Worked example with crystals that contain beryllium and their volume per atom and band gap

We calculated the volume per atom and band gap for 7 crystals that contain beryllium and collected the results in the table below. The method was SCAN, and the program was VASP 6.6.1. The column with the mean atomic mass was taken from the formulas, not from the calculations.

```
crystal    structure  volume per atom (Å³)  mean atomic mass (u)  band gap (eV)
MgBe2P2        P-3m1                14.155                  20.9            1.0
ZrBeSi      P6_3/mmc                14.478                  42.8            0.0
ZnBeS2         P-4m2                16.744                  34.6            3.5
BeTe       rock salt                19.006                  68.3            0.0
BeSO4            I-4                11.524                  17.5            7.9
BeNi       CsCl type                 8.546                  33.9            0.0
BeS      zinc blende                14.349                  20.5            3.6
```

We split the table into two groups. The 3 crystals that contain sulfur had a mean band gap of 5.0 eV, and the rest had a mean of 0.2 eV. When we sorted the crystals by band gap, the mean atomic mass mostly went the other way: where the band gap was larger, the mean atomic mass was usually lower. The trend did not hold for every pair. ZnBeS2 had the larger band gap (3.5 eV against 1.0 eV), yet its mean atomic mass (34.6 u) was higher than that of MgBe2P2 (20.9 u).